Crystals of space group Cm that contain selenium: formation energy, Debye temperature, mean nearest-neighbour distance and Poisson's ratio from calculation

Using SevenNet, the formation energy, Debye temperature, mean nearest-neighbour distance and Poisson's ratio of the 11 crystals of space group Cm that contain selenium collected in this table were computed with SevenNet-0. These calculations do not establish that all of the crystals can be made, and some of them exist only on paper.

```json
[
  {"crystal": "Al2Se2S", "formation energy (eV/atom)": -0.92, "elastic Debye temperature (K)": 266, "mean nearest-neighbour distance (Å)": 2.3425, "Poisson's ratio": 0.223},
  {"crystal": "Hg5Te3Se2", "formation energy (eV/atom)": -0.19, "elastic Debye temperature (K)": 108, "mean nearest-neighbour distance (Å)": 2.7774, "Poisson's ratio": 0.394},
  {"crystal": "SnPb2SeS2", "formation energy (eV/atom)": -0.51, "elastic Debye temperature (K)": 148, "mean nearest-neighbour distance (Å)": 2.9076, "Poisson's ratio": 0.368},
  {"crystal": "Cd3Pb3Te3SeS2", "formation energy (eV/atom)": -0.44, "elastic Debye temperature (K)": 155, "mean nearest-neighbour distance (Å)": 2.9207, "Poisson's ratio": 0.352},
  {"crystal": "Ga2Se2S", "formation energy (eV/atom)": -0.61, "elastic Debye temperature (K)": 208, "mean nearest-neighbour distance (Å)": 2.3770, "Poisson's ratio": 0.241},
  {"crystal": "Zn5Te3Se2", "formation energy (eV/atom)": -0.57, "elastic Debye temperature (K)": 198, "mean nearest-neighbour distance (Å)": 2.5669, "Poisson's ratio": 0.342},
  {"crystal": "MgCd4HgSe3S3", "formation energy (eV/atom)": -0.66, "elastic Debye temperature (K)": 187, "mean nearest-neighbour distance (Å)": 2.5802, "Poisson's ratio": 0.360},
  {"crystal": "Hg2SeS", "formation energy (eV/atom)": -0.17, "elastic Debye temperature (K)": 131, "mean nearest-neighbour distance (Å)": 2.6357, "Poisson's ratio": 0.390},
  {"crystal": "In2Se2S", "formation energy (eV/atom)": -0.53, "elastic Debye temperature (K)": 158, "mean nearest-neighbour distance (Å)": 2.5692, "Poisson's ratio": 0.239},
  {"crystal": "Cd3Pb3Te3Se2S", "formation energy (eV/atom)": -0.45, "elastic Debye temperature (K)": 155, "mean nearest-neighbour distance (Å)": 2.9443, "Poisson's ratio": 0.353},
  {"crystal": "Ag2HgSiTe2SeO", "formation energy (eV/atom)": -0.43, "elastic Debye temperature (K)": 122, "mean nearest-neighbour distance (Å)": 2.2370, "Poisson's ratio": 0.373}
]
```

Across the table, the Debye temperature ranges from 108 K for Hg5Te3Se2 to 266 K for Al2Se2S. There is a general tendency for the Debye temperature to be lower where the formation energy is higher. An exception is Cd3Pb3Te3SeS2: its formation energy (-0.44 eV/atom) is higher than that of SnPb2SeS2 (-0.51 eV/atom), yet its Debye temperature, 155 K, is higher than that of SnPb2SeS2 (148 K).